Table 1 gives calculated values of lattice parameter a, band gap and density for 14 crystals with the wurtzite structure. The calculations used r2SCAN and were run in VASP.

| crystal | a (Å) | band gap (eV) | density (g/cm³) |
|---|---|---|---|
| BeSe | 3.643 | 3.7 | 4.230 |
| YSe | 4.237 | 0.0 | 4.377 |
| CuS | 3.578 | 0.0 | 4.614 |
| CdS | 4.168 | 1.6 | 4.709 |
| CdSe | 4.343 | 1.1 | 5.492 |
| ZrC | 3.884 | 0.0 | 5.552 |
| CdTe | 4.632 | 1.2 | 5.646 |
| CuO | 3.099 | 0.0 | 5.934 |
| CdO | 3.665 | 0.2 | 6.474 |
| RhGe | 3.852 | 0.0 | 7.142 |
| GaBi | 4.483 | 0.0 | 7.217 |
| GePb | 4.468 | 0.0 | 7.307 |
| HfN | 3.461 | 0.0 | 10.966 |
| WC | 3.114 | 0.0 | 12.981 |

No systematic trend links the lattice parameter a to the band gap in this set. Of the crystals listed, CdTe has the largest lattice parameter a, at 4.632 Å. The smallest lattice parameter a belongs to CuO, at 3.099 Å.